### Carbon vacancies in crystals that contain carbon: defect formation energy, maximum shift of a host atom and outward shift of the neighbours

Below are 11 carbon vacancies in crystals that contain carbon. The defect formation energy, maximum shift of a host atom and outward shift of the neighbours shown for them are PBE results from VASP.

```
crystal,crystal structure,defect,defect formation energy (eV),max. shift of a host atom (Å),mean outward shift of neighbours (Å)
SiC,NiAs type,"C vacancy, cell of 47 atoms",1.590,0.060,0.1
Hf4C3N,Pm-3m,"C vacancy, cell of 31 atoms",1.529,0.086,0.1
ZrHf3C3N,Pmmm,"C vacancy (next to 4 Hf and 2 Zr), cell of 31 atoms",1.335,0.092,0.1
Zr2Hf3C2N3,Cm,"C vacancy (next to 5 Hf and 1 Zr), cell of 29 atoms",1.961,0.095,0.1
HfTi2CN2,P3m1,"C vacancy, cell of 23 atoms",1.381,0.099,0.1
ZrTa2C3,Immm,"C vacancy (site 2 of 2), cell of 29 atoms",0.455,0.118,0.1
TaC,P3m1,"C vacancy (site 1 of 5), cell of 29 atoms",1.466,0.169,-0.1
TaWSi2C4,P3m1,"C vacancy (next to 3 Ta and 1 W), cell of 31 atoms",0.311,0.294,-0.3
SiGe4C5,Cm,"C vacancy (site 2 of 5), cell of 29 atoms",1.332,0.450,-0.2
Si5Ge2C3,R3m,"C vacancy (site 3 of 3), cell of 29 atoms",-1.311,1.335,-0.3
Si3C,P3m1,"C vacancy (site 2 of 2), cell of 31 atoms",0.208,1.371,-0.3
```

The C vacancy in Zr2Hf3C2N3 has the highest defect formation energy here, 1.961 eV. The C vacancy in Si5Ge2C3 has the lowest, -1.311 eV. Put the defect formation energy next to the maximum shift of a host atom. Where the defect formation energy is higher, the maximum shift of a host atom is mostly smaller.

Compare the C vacancy in Zr2Hf3C2N3 with the C vacancy in Hf4C3N. The defect formation energy is 1.961 eV for the C vacancy in Zr2Hf3C2N3 and 1.529 eV for the C vacancy in Hf4C3N. The maximum shift of a host atom is 0.095 Å for the C vacancy in Zr2Hf3C2N3 and 0.086 Å for the C vacancy in Hf4C3N. So here the trend breaks, since the maximum shift of a host atom of the C vacancy in Zr2Hf3C2N3 is larger. Take the 4 crystals that contain hafnium as one group. Their defect formation energy averages 1.551 eV. Everything else averages 0.579 eV.

Each defect is neutral. The energy is for atoms swapped with the pure elements.